**Calculated change in volume per atom and distance to the site's neighbours of point defects in crystals that contain phosphorus**

Below are 15 point defects in crystals that contain phosphorus with their change in volume per atom and distance to the site's neighbours, all calculated with GFN1-xTB using tblite 0.8.0.

| crystal | crystal structure | defect | change in volume (%) | mean distance to neighbours (Å) |
|---|---|---|---|---|
| In2AsP | P-4m2 | 12.5% Sn | 1.73 | 2.766 |
| Ga5SbAs2P2 | R3m | Hg-doped, cell of 30 atoms | 1.16 | 2.702 |
| Al2GaInP4 | Pm | Pb-doped, cell of 32 atoms | 1.13 | 2.679 |
| InP | Imm2 | Se-doped, −1.2% biaxial strain in the (110) plane, cell of 32 atoms | 0.84 | 2.668 |
| Ga8As7P | Pm | 6.25% Sn | 1.03 | 2.666 |
| AlGaAsP | Pmm2 | Cd-doped, cell of 32 atoms | 1.91 | 2.666 |
| Al2AsP | R3m | Zn-doped, +4.5% biaxial strain in the (0001) plane, cell of 28 atoms | 0.21 | 2.632 |
| Al3GaAsP3 | Pmm2 | Sn-doped, cell of 32 atoms | 1.24 | 2.630 |
| AlIn2P3 | P3m1 | As-doped, cell of 24 atoms | 0.10 | 2.628 |
| AlP | zinc blende | Sn-doped, cell of 54 atoms | 0.91 | 2.616 |
| AlGa3As3P | Cm | 8.33% Ge | 0.75 | 2.597 |
| Al4AsP3 | Pm | 4.17% Ge | 0.67 | 2.545 |
| Ga5As2P3 | R3m | Si-doped, cell of 30 atoms | 0.36 | 2.337 |
| B3AsP2 | Pmm2 | Si-doped, cell of 24 atoms | 4.89 | 2.217 |
| B5As2P3 | Imm2 | Ge-doped, cell of 30 atoms | 1.44 | 2.060 |

No clear link between distance to the site's neighbours and change in volume per atom appears in these data.